**Calculated ionisation energy, surface energy and band gap of films that contain caesium**

Below are calculated values for 16 films that contain caesium. The table gives the ionisation energy, surface energy and band gap, computed with PBE in Quantum ESPRESSO.

```
crystal,crystal structure,film,ionisation energy (eV),surface energy (J/m²),band gap (eV)
Cs2CuAgO2(010),C2/m,5.9 Å,2.184,0.151,0.91
Cs6IClO2(11-20),P-6m2,12.2 Å,2.225,0.071,1.06
CsH(110),CsCl type,5.4 Å,2.864,0.138,2.14
CsRbH2(11-20),R-3m,6.6 Å,2.961,0.231,1.81
Cs2HgO2(110),I4/mmm,9.6 Å,3.634,0.106,2.14
CsAu(110),CsCl type,12.4 Å,3.757,0.128,1.45
Cs2S3(100),Cmc2_1,11.7 Å,4.192,0.152,1.45
Cs4RbF5(010),C2/m,6.4 Å,4.932,0.274,3.88
CsI(110),rock salt,11.1 Å,5.157,0.134,3.47
CsKBr2(11-20),R-3m,5.0 Å,5.665,0.146,4.08
Cs2PdI2F4(100),C2/m,13.3 Å,6.114,0.118,0.70
CsClO3(100),Pmn2_1,6.6 Å,6.319,0.117,5.19
CsMgCl3(11-20),P6_3/mmc,14.9 Å,6.778,0.139,4.70
CsKSnCl6(110),F-43m,3.7 Å,7.068,0.088,2.88
Cs2GeF6(110),Fm-3m,6.5 Å,7.956,0.128,5.98
CsSbF6(11-20),R-3,12.2 Å,9.433,0.070,5.01
```

The largest band gap belongs to Cs2GeF6(110), at 5.98 eV. The smallest belongs to Cs2PdI2F4(100), at 0.70 eV. The band gap and the ionisation energy tend to rise together. A larger band gap usually comes with a higher ionisation energy. Compare CsH(110) with Cs2PdI2F4(100). The band gap is 2.14 eV for CsH(110) and 0.70 eV for Cs2PdI2F4(100). The ionisation energy is 2.864 eV for CsH(110) and 6.114 eV for Cs2PdI2F4(100), so it is lower for the crystal with the larger band gap.